## Outward shift of the neighbours, maximum shift of a host atom and defect formation energy in oxygen vacancies from calculations

This table lists the outward shift of the neighbours, maximum shift of a host atom and defect formation energy of 8 oxygen vacancies. The values were calculated with PET-OMAD-S in UPET.

```json
[
  {"crystal": "RuO2", "crystal structure": "P4_2/mnm", "defect": "O vacancy, cell of 23 atoms", "mean outward shift of neighbours (Å)": -0.066, "max. shift of a host atom (Å)": 0.11, "defect formation energy (eV)": 2.06},
  {"crystal": "GeO2", "crystal structure": "Pbcn", "defect": "O vacancy, cell of 23 atoms", "mean outward shift of neighbours (Å)": -0.058, "max. shift of a host atom (Å)": 0.38, "defect formation energy (eV)": 1.88},
  {"crystal": "HfO2", "crystal structure": "P2_1/c", "defect": "O vacancy (4-fold site), cell of 23 atoms", "mean outward shift of neighbours (Å)": -0.005, "max. shift of a host atom (Å)": 0.07, "defect formation energy (eV)": 1.55},
  {"crystal": "TiO2", "crystal structure": "P6_3/mmc", "defect": "O vacancy (site 1 of 2), cell of 35 atoms", "mean outward shift of neighbours (Å)": -0.113, "max. shift of a host atom (Å)": 0.18, "defect formation energy (eV)": 1.51},
  {"crystal": "SiO2", "crystal structure": "P6_322", "defect": "O vacancy (site 2 of 2), cell of 35 atoms", "mean outward shift of neighbours (Å)": -0.366, "max. shift of a host atom (Å)": 0.37, "defect formation energy (eV)": 1.12},
  {"crystal": "CuO", "crystal structure": "P4_2/mmc", "defect": "O vacancy, cell of 31 atoms", "mean outward shift of neighbours (Å)": -0.137, "max. shift of a host atom (Å)": 0.14, "defect formation energy (eV)": 0.68},
  {"crystal": "Ag2O", "crystal structure": "Pn-3m", "defect": "O vacancy, cell of 47 atoms", "mean outward shift of neighbours (Å)": -0.357, "max. shift of a host atom (Å)": 0.36, "defect formation energy (eV)": 0.36},
  {"crystal": "SnO2", "crystal structure": "P3_221", "defect": "O vacancy, cell of 26 atoms", "mean outward shift of neighbours (Å)": -0.251, "max. shift of a host atom (Å)": 0.35, "defect formation energy (eV)": 0.21}
]
```

In most cases, a larger outward shift of the neighbours goes with a higher defect formation energy. One exception can be seen when the O vacancy in HfO2 is compared with the O vacancy in RuO2. The O vacancy in HfO2 has the larger outward shift of the neighbours, -0.005 Å against -0.066 Å. But its defect formation energy is lower, 1.55 eV against 2.06 eV. Of all crystals in the table, the O vacancy in RuO2 has the highest defect formation energy, at 2.06 eV. The O vacancy in SnO2 has the lowest defect formation energy, at 0.21 eV. We consider only neutral defects. Each energy assumes that atoms are exchanged with the pure elements.